In this example we computed the minimum direct gap, electron affinity and ionisation energy of 11 films that contain calcium. Every calculation used HSE06@PBE and was run in GPAW 26.7.0. As a first step, done beforehand, the crystal structures had been relaxed with PBE.

```
crystal	crystal structure	film	minimum direct gap (eV)	electron affinity (eV)	ionisation energy (eV)
CaHF(110)	half-Heusler	7.7 Å	5.277	0.8	5.78
CaO(001)	rock salt	19.4 Å	4.333	1.0	5.34
CaClF(11-20)	P6_3/mmc	5.9 Å	6.404	1.6	7.95
CaH2(100)	Pnma	8.9 Å	4.580	1.7	6.04
Ca2NF(11-20)	R-3m	5.3 Å	1.337	2.2	3.42
CaSO4(110)	F-43m	9.1 Å	5.768	2.2	7.98
SrCaGe(001)	Pnma	9.2 Å	0.429	2.3	2.72
Ca2Zn2SeS3(11-20)	P3m1	6.3 Å	3.416	2.6	5.97
CaMgC4(010)	Cm	7.4 Å	4.201	2.7	6.82
Ca4LiGaAs4(010)	Cm	6.4 Å	0.976	3.0	3.96
CaCd2As2(11-20)	P-3m1	8.9 Å	0.884	3.7	4.56
```

The largest minimum direct gap in the table belonged to CaClF(11-20), with 6.404 eV, and the smallest to SrCaGe(001), with 0.429 eV. Next we compared the ionisation energy with the minimum direct gap. Crystals with a higher ionisation energy mostly had a larger minimum direct gap as well, though not in every case. Not all crystals followed this. Compared with CaHF(110), CaMgC4(010) had a higher ionisation energy, 6.82 eV against 5.78 eV, and still a smaller minimum direct gap, 4.201 eV against 5.277 eV.